**Band gaps of crystals of space group Imm2**

For 10 crystals of space group Imm2 the calculated band gaps are given below. The calculations used LDA and were run in FLEUR MaX-R8.1. All structures had first been relaxed using PBE. The mean atomic mass is not a calculated result. It follows directly from the formula.

```
crystal       mean atomic mass (u)  band gap (eV)
ScAlInN3                        38            1.8
Al2InP3                         44            1.4
AlGa4P5                         46            1.5
Al2InAs3                        66            0.7
YHfFe2Co2                       83            0.0
In3SbP2                         88            0.0
Al2InSb3                        89            0.4
TaNbAsP                         95            0.0
SnPb4Te2SeS2                   135            0.0
In2Ag2Au3Sn2                   142            0.0
```

The series Al2InP3 1.4 eV, Al2InAs3 0.7 eV, Al2InSb3 0.4 eV shows the band gap decreasing with each step down the group. Crystals with a larger band gap tend to have a lower mean atomic mass, though not in every case. For Al2InSb3 and YHfFe2Co2 the order is different: Al2InSb3 has the larger band gap (0.4 eV versus 0.0 eV), while its mean atomic mass (89 u) is higher than that of YHfFe2Co2 (83 u). Taking the 5 crystals that contain aluminium separately, their mean band gap comes to 1.2 eV, while the others average 0.0 eV.